Elastic constant C44 and maximum zone-centre phonon frequency without LO shift for crystals of space group P-6m2

I calculated the elastic constant C44 and maximum zone-centre phonon frequency without LO shift for 10 crystals of space group P-6m2 with PET-OMat-S, using UPET, and list the results below.

| crystal | C44 (GPa) | max. phonon at Γ, no LO shift (cm⁻¹) |
|---|---|---|
| K3Li3Bi2 | 2.69 | 220.9 |
| Tl3BrCl2 | 7.11 | 148.5 |
| KHfAsCl2 | 14.38 | 268.9 |
| Mn2TeSe | 21.18 | 161.0 |
| Ti6GaSb | 37.70 | 266.2 |
| RbAl6Au4 | 42.01 | 289.7 |
| AlCo6P4 | 65.33 | 470.0 |
| Ta2W3N5 | 104.61 | 578.8 |
| NiRu11 | 138.69 | 259.7 |
| HfTa2N3 | 158.24 | 462.7 |

Ta2W3N5 has the highest maximum zone-centre phonon frequency without LO shift in the table, at 578.8 cm⁻¹, and Tl3BrCl2 the lowest, at 148.5 cm⁻¹. On the whole, the elastic constant C44 rises with the maximum zone-centre phonon frequency without LO shift, though not for every pair. RbAl6Au4 goes against this. Its maximum zone-centre phonon frequency without LO shift is higher than that of NiRu11 (289.7 cm⁻¹ against 259.7 cm⁻¹), yet its elastic constant C44 is lower (42.01 GPa against 138.69 GPa). I see the same kind of exception when comparing Ta2W3N5 with HfTa2N3. The maximum zone-centre phonon frequency without LO shift of Ta2W3N5 is higher, 578.8 cm⁻¹ against 462.7 cm⁻¹, yet the elastic constant C44 of Ta2W3N5 is lower, 104.61 GPa against 158.24 GPa for HfTa2N3. Although the maximum zone-centre phonon frequency without LO shift of AlCo6P4 (470.0 cm⁻¹) is close to that of HfTa2N3 (462.7 cm⁻¹), their values of elastic constant C44, 65.33 GPa and 158.24 GPa, are well separated.